Calculated mean nearest-neighbour distance and surface energy of films with (001) faces

The table covers 8 films with (001) faces. Its columns give the mean nearest-neighbour distance and surface energy. Every value comes from a calculation with PBE in VASP 6.6.1.

| crystal | crystal structure | film | mean nearest-neighbour distance (Å) | surface energy (J/m²) |
|---|---|---|---|---|
| Al4Ni(001) | I4/m | 5.8 Å | 2.587 | 1.0 |
| NbInO4(001) | P2/c | 10.4 Å | 1.946 | 1.1 |
| WPbO4(001) | I4_1/a | 12.2 Å | 1.931 | 0.2 |
| AuSb2(001) | Pa-3 | 10.2 Å | 2.747 | 0.3 |
| RhO2(001) | rutile | 7.8 Å | 1.916 | 2.0 |
| ZrAs2(001) | Pnma | 9.1 Å | 2.653 | 1.2 |
| TiO2(001) | Pnma | 4.5 Å | 1.868 | 0.7 |
| ZrTiO4(001) | P2/c | 5.2 Å | 1.902 | 0.9 |

In surface energy, RhO2(001) leads the table with 2.0 J/m². WPbO4(001) comes last with 0.2 J/m². The table shows no clear relation between the surface energy and the mean nearest-neighbour distance.